## Table of band gaps for crystals that contain scandium

For 12 crystals that contain scandium I computed band gaps at the rev-vdW-DF2 level in CP2K. The table gives the values. The crystal structures were relaxed beforehand with r2SCAN. I did not calculate the mean atomic mass. It is taken from the formula of each crystal.

\begin{tabular}{lrr}
\hline
crystal & mean atomic mass (u) & band gap (eV) \\
\hline
Sc5GaAs6 (P4/mmm) & 62.0 & 0.000 \\
ScInN2 (Pmmn) & 46.9 & 1.716 \\
Sc2GaInN4 (Pmm2) & 41.3 & 1.505 \\
LuScAl2O6 (P2\_1/c) & 37.0 & 3.037 \\
ScGaN2 (Pmmn) & 35.7 & 1.444 \\
Sc5InN6 (Cm) & 35.3 & 1.117 \\
Sc3GaN4 (P2\_1/m) & 32.6 & 0.559 \\
Sc3AlN4 (P2\_1/m) & 27.2 & 0.278 \\
Sc3AlN4 (P2/m) & 27.2 & 0.262 \\
ScAlN2 (Pmmn) & 25.0 & 0.837 \\
NaScF4 (R-3m) & 24.0 & 6.181 \\
LiScF4 (R-3m) & 21.3 & 5.926 \\
\hline
\end{tabular}

No clear connection between the mean atomic mass and the band gap shows up in these results. Of all the crystals, NaScF4 has the largest band gap, at 6.181 eV, and Sc5GaAs6 has the smallest, at 0.000 eV. I separated the 8 crystals that contain nitrogen from the rest. Their mean band gap is 0.965 eV, that of the rest 3.786 eV.